Calculated values of formation energy, mean nearest-neighbour distance and density for crystals of space group P4/mmm

The table lists the formation energy, mean nearest-neighbour distance and density of 12 crystals of space group P4/mmm, which we calculate with PBE in CP2K 2026.2. The column of mean atomic masses needs no calculation, since the formula fixes it.

| crystal | mean atomic mass (u) | formation energy (eV/atom) | mean nearest-neighbour distance (Å) | density (g/cm³) |
|---|---|---|---|---|
| SrCaTa2O6 | 59 | −2.8973 | 2.17 | 7.45 |
| SrTa2PbO6 | 75 | −2.5229 | 2.19 | 9.33 |
| ZrAlC2 | 36 | 0.0010 | 2.23 | 5.05 |
| Ba3Zr2TaO9 | 61 | −3.1670 | 2.25 | 6.84 |
| Ba3Zr2HfO9 | 61 | −3.3424 | 2.28 | 6.70 |
| ZrTi2PbS6 | 59 | −0.8244 | 2.54 | 4.75 |
| LiSbS2 | 48 | −0.6258 | 2.66 | 3.89 |
| HfRu2Ge | 113 | −0.5216 | 2.71 | 12.05 |
| Sn2Pb2TeSe2S | 121 | −0.4287 | 3.03 | 6.70 |
| TlBiTeSe | 155 | −0.2607 | 3.15 | 8.10 |
| GaAuBi2 | 171 | 0.0971 | 3.21 | 11.19 |
| CsKAu2 | 141 | −0.2559 | 3.43 | 6.33 |

We see mean atomic mass and mean nearest-neighbour distance move together in most rows: a crystal with a higher mean atomic mass usually has a larger mean nearest-neighbour distance. The tendency does not hold for SrTa2PbO6 and LiSbS2. Although SrTa2PbO6 has the higher mean atomic mass of the two, 75 u against 48 u, its mean nearest-neighbour distance of 2.19 Å is smaller than the 2.66 Å of LiSbS2. SrCaTa2O6 gives the smallest mean nearest-neighbour distance we find in this table, 2.17 Å, while CsKAu2 gives the largest mean nearest-neighbour distance, 3.43 Å. With PBE, volumes usually come out slightly too large and densities slightly too low. Calculations like these cannot tell whether every listed crystal can be made, and some exist only on paper.